The table below gives the lattice parameter a and density of 9 crystals with the bcc structure, calculated with PBE in the unnamed plane-wave code.

```json
[
  {"crystal": "K", "a (Å)": 5.280, "density (g/cm³)": 0.88},
  {"crystal": "Na", "a (Å)": 4.197, "density (g/cm³)": 1.03},
  {"crystal": "Rb", "a (Å)": 5.671, "density (g/cm³)": 1.56},
  {"crystal": "Cs", "a (Å)": 6.161, "density (g/cm³)": 1.89},
  {"crystal": "Ba", "a (Å)": 5.020, "density (g/cm³)": 3.60},
  {"crystal": "Eu", "a (Å)": 4.381, "density (g/cm³)": 5.97},
  {"crystal": "Fe", "a (Å)": 2.832, "density (g/cm³)": 8.17},
  {"crystal": "Nb", "a (Å)": 3.310, "density (g/cm³)": 8.51},
  {"crystal": "Ta", "a (Å)": 3.320, "density (g/cm³)": 16.43}
]
```

Taken as a whole, the table suggests that a lower density usually accompanies a larger lattice parameter a. Cs and K illustrate an exception: the lattice parameter a of Cs (6.161 Å) is larger than that of K (5.280 Å), but the density of Cs (1.89 g/cm³) is higher than that of K (0.88 g/cm³). The comparison of Ba with Na gives a further counter-example. The lattice parameter a of Ba is larger (5.020 Å versus 4.197 Å), yet its density is higher, at 3.60 g/cm³ as opposed to 1.03 g/cm³. At 6.161 Å, the lattice parameter a of Cs exceeds that of every other entry, and at 2.832 Å, the lattice parameter a of Fe is below all the rest. Comparing Nb with Ta shows that similar lattice parameters a (3.310 Å, 3.320 Å) can coexist with quite different densities (8.51 g/cm³, 16.43 g/cm³).

It is usual for PBE to overestimate volumes slightly, so the densities given here are likely to be a little low.